Calculated lattice parameter c, transverse speed of sound and Grüneisen parameter for crystals of the NiAs type

For 8 crystals of the NiAs type, the lattice parameter c, transverse speed of sound and Grüneisen parameter were computed at the PET-OMAD-S level with UPET 0.3.1. The values are given in the table.

| crystal | c (Å) | transverse speed of sound (km/s) | Grüneisen parameter at 300 K |
|---|---|---|---|
| NiSb | 5.081 | 2.4 | 2.341 |
| CoSb | 5.117 | 2.7 | 1.582 |
| NiTe | 5.190 | 2.1 | 2.226 |
| CoBi | 5.263 | 2.1 | 1.994 |
| RhTe | 5.602 | 1.9 | 2.500 |
| TiAs | 6.242 | 3.0 | 1.798 |
| VP | 6.264 | 4.8 | 1.483 |
| AlRu | 7.827 | 2.7 | 1.653 |

Crystals with a larger Grüneisen parameter mostly showed a lower transverse speed of sound. The comparison of NiSb with CoBi ran counter to this: a Grüneisen parameter of 2.341 against 1.994 came with a transverse speed of sound of 2.4 km/s against 2.1 km/s, so the transverse speed of sound of NiSb was higher. The extremes of the transverse speed of sound were 4.8 km/s for VP and 1.9 km/s for RhTe.